This table collects calculated band gap, ionisation energy and electron affinity for 9 films with (010) faces. The method throughout is HSE06+D3(BJ), and the program is VASP 6.6.1. All structures were first relaxed with PBEsol. Only then were the listed properties calculated, with a different method.

```
crystal         crystal structure    film  band gap (eV)  ionisation energy (eV)  electron affinity (eV)
SrCaH4(010)                Pmc2_1  20.8 Å          3.502                    4.50                     1.0
LaCO(010)                    C2/m   5.9 Å          4.037                    5.11                     1.1
AlH3(010)                    Pnnm   3.7 Å          4.409                    6.95                     2.5
Mg4TeSe3(010)                  Cm  10.8 Å          3.494                    6.62                     3.1
GeSnN2(010)                  Ima2  11.5 Å          1.238                    4.79                     3.6
CdHg2Te3(010)                Imm2   6.9 Å          1.737                    5.55                     3.8
In3Sb2P(010)                 Imm2  20.1 Å          0.874                    4.92                     4.0
LiAsSe2(010)                   Cc   5.4 Å          1.703                    5.81                     4.1
AlB3As2P2(010)                 Cm   8.5 Å          1.068                    5.55                     4.5
```

Among these crystals the band gap is largest for AlH3(010) and smallest for In3Sb2P(010), with values of 4.409 eV and 0.874 eV. Broadly, the electron affinity moves against the band gap: a larger band gap mostly goes with a smaller electron affinity. Compare AlH3(010) with SrCaH4(010): the band gap of AlH3(010) is larger (4.409 eV against 3.502 eV), while its electron affinity is larger (2.5 eV against 1.0 eV). This runs against the tendency. A similar band gap does not guarantee a similar electron affinity. For SrCaH4(010) and Mg4TeSe3(010) the band gap is 3.502 eV and 3.494 eV, while the electron affinity is 1.0 eV and 3.1 eV.